# Calculated distance to the site's neighbours and change in volume per atom for zirconium-doped crystals

The table lists distance to the site's neighbours and change in volume per atom for 10 zirconium-doped crystals, calculated with r2SCAN in the unnamed code.

```
crystal     crystal structure                      defect  mean distance to neighbours (Å)  change in volume (%)
TiAl                   P4/mmm  Zr-doped, cell of 32 atoms                            2.888                  1.28
Ti2NbSi2               P4/mbm  Zr-doped, cell of 30 atoms                            2.696                  1.43
TiCo2NiSi5               Imm2  Zr-doped, cell of 36 atoms                            2.655                  1.55
Nb2CN                    R-3m  Zr-doped, cell of 28 atoms                            2.260                  0.81
Ta2Nb2C3                  R3m  Zr-doped, cell of 28 atoms                            2.233                  1.14
Ta2NbN3                 P-62c  Zr-doped, cell of 36 atoms                            2.227                  0.80
Ti2InN               P6_3/mmc  Zr-doped, cell of 32 atoms                            2.219                  1.52
ScInCdO4                  R3m  Zr-doped, cell of 28 atoms                            2.184                  0.41
TaBiO4                    P-1  Zr-doped, cell of 24 atoms                            2.106                 -0.40
V2O5                     Pmmn  Zr-doped, cell of 28 atoms                            2.070                 -0.32
```

The change in volume per atom is largest for Zr-doped TiCo2NiSi5, at 1.55 %, and smallest for Zr-doped TaBiO4, at -0.40 %. Crystals with a larger change in volume per atom mostly have a larger distance to the site's neighbours.

Against this tendency, Zr-doped Ti2InN has a larger change in volume per atom than Zr-doped Nb2CN (1.52 % against 0.81 %) and still a smaller distance to the site's neighbours (2.219 Å against 2.260 Å). The tendency also fails for Zr-doped TiCo2NiSi5 and Zr-doped TiAl. With change in volume per atom values of 1.55 % and 1.28 %, Zr-doped TiCo2NiSi5 has the larger change in volume per atom, yet its distance to the site's neighbours, 2.655 Å, is smaller than that of Zr-doped TiAl, 2.888 Å.